The table that follows reports the formation energy and maximum zone-centre phonon frequency without LO shift of 9 crystals of space group C2/m that contain silicon, each calculated with MACE-MPA-0 in MACE.

| crystal | formation energy (eV/atom) | max. phonon at Γ, no LO shift (cm⁻¹) |
|---|---|---|
| Co3Pd2Si10 | -0.368 | 361.80 |
| NiRuSi4 | -0.392 | 370.69 |
| Zr2TiSiO8 | -3.125 | 780.76 |
| ZrTiCo4Si4 | -0.729 | 472.60 |
| Co3Pt2Si10 | -0.464 | 373.53 |
| Co4IrSi10 | -0.485 | 375.61 |
| Co3Ni2Si10 | -0.460 | 359.62 |
| Co4PtSi10 | -0.478 | 371.60 |
| VWSi4 | -0.393 | 380.42 |

In general, the maximum zone-centre phonon frequency without LO shift is lower where the formation energy is higher, although the trend is not strict. Compare VWSi4 with Co4PtSi10. The formation energy is higher for VWSi4 (-0.393 eV/atom against -0.478 eV/atom), but the maximum zone-centre phonon frequency without LO shift of VWSi4 is higher (380.42 cm⁻¹ against 371.60 cm⁻¹). In the series Co3Ni2Si10 359.62 cm⁻¹, Co3Pd2Si10 361.80 cm⁻¹, Co3Pt2Si10 373.53 cm⁻¹, where one element is replaced by the next one down its group, the maximum zone-centre phonon frequency without LO shift rises at each step.